# Values of Debye temperature, maximum zone-centre phonon frequency without LO shift and shear modulus in crystals that contain niobium

Calculations with PET-MAD-S 1.6 in UPET supplied the Debye temperature, maximum zone-centre phonon frequency without LO shift and shear modulus of the 18 crystals that contain niobium shown in the table.

\begin{tabular}{lrrr}
\hline
crystal & elastic Debye temperature (K) & max. phonon at Γ, no LO shift (cm⁻¹) & shear modulus (GPa) \\
\hline
Nb3W2 (Fmmm) & 277.5 & 179.4 & 57 \\
TaNbTe8 (P422) & 173.7 & 201.2 & 19 \\
Nb2Mo3 (C2/m) & 349.4 & 203.8 & 68 \\
TaNbMo2 (Heusler) & 328.1 & 203.9 & 73 \\
NbAgRu2 (Heusler) & 315.2 & 212.3 & 60 \\
TaNbSb2 (Imm2) & 278.4 & 238.2 & 54 \\
Ta2NbWSe8 (P2/m) & 309.4 & 270.7 & 56 \\
NbAl2Ir (P4/mmm) & 330.6 & 386.6 & 55 \\
Ti3Nb2Al3 (P6\_3/mcm) & 432.9 & 386.6 & 56 \\
ZrNbRuC (P-6m2) & 401.2 & 554.1 & 72 \\
Ti2NbN3 (Immm) & 696.2 & 554.5 & 131 \\
Nb6CN2 (P312) & 444.8 & 578.1 & 82 \\
HfTiNb2N4 (P2/m) & 541.8 & 578.7 & 117 \\
Ti2NbMoN4 (Cmmm) & 607.0 & 594.8 & 109 \\
NbWO4 (I-4m2) & 473.6 & 611.7 & 85 \\
ZrHfNb2N4 (Pmm2) & 636.3 & 667.9 & 178 \\
HfNb2MoC4 (C2/m) & 605.8 & 672.8 & 158 \\
Nb2VCN2 (P3m1) & 772.3 & 712.8 & 194 \\
\hline
\end{tabular}

Among the crystals listed, Nb2VCN2 has the highest maximum zone-centre phonon frequency without LO shift, at 712.8 cm⁻¹, and Nb3W2 the lowest maximum zone-centre phonon frequency without LO shift, at 179.4 cm⁻¹. The Debye temperature and the maximum zone-centre phonon frequency without LO shift tend to rise together in this table. One departure from the trend concerns Nb2Mo3 and Ta2NbWSe8. The Debye temperature is 349.4 K for Nb2Mo3 and 309.4 K for Ta2NbWSe8, while the maximum zone-centre phonon frequency without LO shift is 203.8 cm⁻¹ and 270.7 cm⁻¹ respectively, so the maximum zone-centre phonon frequency without LO shift of Nb2Mo3 is lower. The mean maximum zone-centre phonon frequency without LO shift is 614.5 cm⁻¹ for the 6 crystals that contain nitrogen and 343.4 cm⁻¹ for all other crystals in the table.

The results say nothing about whether all of these crystals can be produced, and some are purely hypothetical.